### Table of distance to the site's neighbours and change in volume per atom for point defects in crystals that contain gallium

We calculate the distance to the site's neighbours and change in volume per atom of 19 point defects in crystals that contain gallium with PET-OMAD-S+D3(BJ) in UPET, and the table below gives the results.

| crystal | crystal structure | defect | mean distance to neighbours (Å) | change in volume (%) |
|---|---|---|---|---|
| GaInO3 | R32 | 16.7% H | 1.886 | 4.16 |
| GaAgTe2 | I-42d | In-doped, cell of 32 atoms | 2.761 | 1.26 |
| AlGa3O6 | Cm | Sc-doped, cell of 30 atoms | 1.952 | 1.11 |
| GaCuTe2 | I-42d | Cd-doped, cell of 40 atoms | 2.738 | 0.69 |
| GaInP2 | R3m | Si-doped, cell of 28 atoms | 2.226 | 0.54 |
| Ga2In2TeSe3 | Cm | Br-doped, +1% biaxial strain in the (100) plane, cell of 32 atoms | 2.788 | 0.53 |
| Ga2InP3 | I-4m2 | 6.67% Si | 2.428 | 0.51 |
| GaInTeSe | R3m | 14.3% I, −1.5% biaxial strain in the (0001) plane | 2.803 | 0.48 |
| Ga3As2P | P3m1 | S-doped, cell of 24 atoms | 2.450 | 0.43 |
| GaAlN2 | P3m1 | Ge-doped, +1.6% biaxial strain in the (0001) plane, cell of 32 atoms | 1.903 | 0.19 |
| ZnGaNO | Pca2_1 | Ge-doped, cell of 32 atoms | 1.854 | 0.15 |
| Al5GaSb6 | Cm | 8.33% Te | 2.716 | 0.15 |
| YScGaN3 | P3m1 | 25% Ge | 2.136 | 0.02 |
| GaAs | zinc blende | 12.5% Si | 2.357 | −0.20 |
| Ga3SbAs2 | P3m1 | Si-doped, cell of 24 atoms | 2.372 | −0.48 |
| GaS | R-3m | Zn-doped, +2.4% biaxial strain in the (0001) plane, cell of 28 atoms | 2.376 | −0.68 |
| Al2Ga3SbAs4 | R3m | P-doped, cell of 30 atoms | 2.377 | −0.80 |
| AlGa2SbAs2 | P3m1 | 25% Zn | 2.542 | −1.03 |
| GaAlSb2 | P3m1 | Si-doped, cell of 36 atoms | 2.401 | −1.37 |

We find no clear link between distance to the site's neighbours and change in volume per atom here. Of all entries, GaInO3 with 16.7% H shows the largest change in volume per atom (4.16 %) and Si-doped GaAlSb2 the smallest change in volume per atom (−1.37 %).